For 18 crystals that contain niobium we calculated the mean nearest-neighbour distance and formation energy with LDA in VASP, and the table collects those values. The mean atomic mass column is just worked out from the formula of each crystal.

| crystal | mean nearest-neighbour distance (Å) | formation energy (eV/atom) | mean atomic mass (u) |
|---|---|---|---|
| RbCaHfNbO6 (F-43m) | 2.151 | −3.2804 | 49.29 |
| TaNbO5 (Pmn2_1) | 1.886 | −3.1127 | 50.55 |
| TaNbW2O8 (Cmmm) | 1.986 | −2.6331 | 64.13 |
| HfNb2Pb3O9 (Cmmm) | 2.167 | −2.5393 | 75.33 |
| TaNbH2O6 (R-3) | 1.551 | −2.3759 | 37.19 |
| TiNbCN (I-4m2) | 2.128 | −1.3365 | 41.70 |
| TiNb2CN2 (P3m1) | 2.161 | −1.2695 | 45.62 |
| HfNbMo2N4 (P3m1) | 2.147 | −1.1607 | 64.92 |
| NbN (wurtzite) | 1.963 | −1.1095 | 53.46 |
| Ti2Nb2C3N (I4/mmm) | 2.151 | −1.0946 | 41.45 |
| Ta2NbC3 (P-3m1) | 2.208 | −0.6569 | 81.81 |
| Nb2BC (R-3m) | 2.236 | −0.6109 | 52.16 |
| TiNbGe2 (Amm2) | 2.676 | −0.4069 | 71.51 |
| TaNb3Co8 (P-4m2) | 2.458 | −0.2701 | 77.59 |
| NbSi2 (P6/mmm) | 2.554 | −0.1304 | 49.69 |
| TiTaNbMo3 (Cmm2) | 2.686 | −0.0976 | 101.60 |
| Ta3Nb5 (Pmmm) | 2.806 | −0.0037 | 125.92 |
| Nb5Mo3 (R32) | 2.619 | 0.1195 | 94.05 |

If you sort by mean nearest-neighbour distance, you'll see that the formation energy mostly goes up along with it, so a larger mean nearest-neighbour distance tends to come with a higher formation energy. If you compare HfNb2Pb3O9 with NbN, it goes against the trend. HfNb2Pb3O9 has the larger mean nearest-neighbour distance (2.167 Å against 1.963 Å), and still its formation energy (−2.5393 eV/atom) is lower than that of NbN (−1.1095 eV/atom). We can write down one more exception with RbCaHfNbO6 and TaNbH2O6. The mean nearest-neighbour distance is larger for RbCaHfNbO6, 2.151 Å compared with 1.551 Å for TaNbH2O6. For formation energy, though, the value of RbCaHfNbO6, −3.2804 eV/atom, is lower than the value of TaNbH2O6, −2.3759 eV/atom. Compare HfNb2Pb3O9 and Ta2NbC3. Their mean nearest-neighbour distance is nearly the same, 2.167 Å and 2.208 Å, but their formation energy differs clearly, −2.5393 eV/atom against −0.6569 eV/atom.

These calculations do not settle whether the crystals can be made. Some of them have only ever existed on paper.